# Calculated density of states near the Fermi level and substitution energy of bromine-doped crystals

Listed below are 10 bromine-doped crystals with their density of states near the Fermi level and substitution energy, all calculated with r2SCAN using GPAW 26.7.0.

| crystal | crystal structure | defect | DOS within 0.4 eV of the Fermi level (states/eV per atom) | substitution energy (eV) |
|---|---|---|---|---|
| Zr2As3Se | P4mm | Br-doped, cell of 24 atoms | 0.25 | 0.86 |
| RuO2 | P4_2/mnm | Br-doped, cell of 24 atoms | 0.61 | 4.03 |
| ZrHfGe2S2 | P4mm | Br-doped, cell of 24 atoms | 0.22 | 1.79 |
| Cd3TeSe2 | P-3m1 | Br-doped, cell of 24 atoms | 0.10 | -1.47 |
| PtBiTe | P2_13 | Br-doped, cell of 24 atoms | 0.41 | 0.29 |
| InAuTe2 | R3m | Br-doped, cell of 28 atoms | 0.18 | 0.08 |
| CdO | rock salt | Br-doped, cell of 32 atoms | 0.04 | 3.03 |
| Zr6FeTe2 | P-62m | Br-doped, cell of 27 atoms | 0.79 | 1.44 |
| PdTe2 | CdI2 type | Br-doped, cell of 27 atoms | 0.45 | -0.14 |
| Re3MoTe4S4 | R3m | Br-doped, cell of 24 atoms | 0.19 | 1.78 |

Within this table, the substitution energy cannot be read from the density of states near the Fermi level.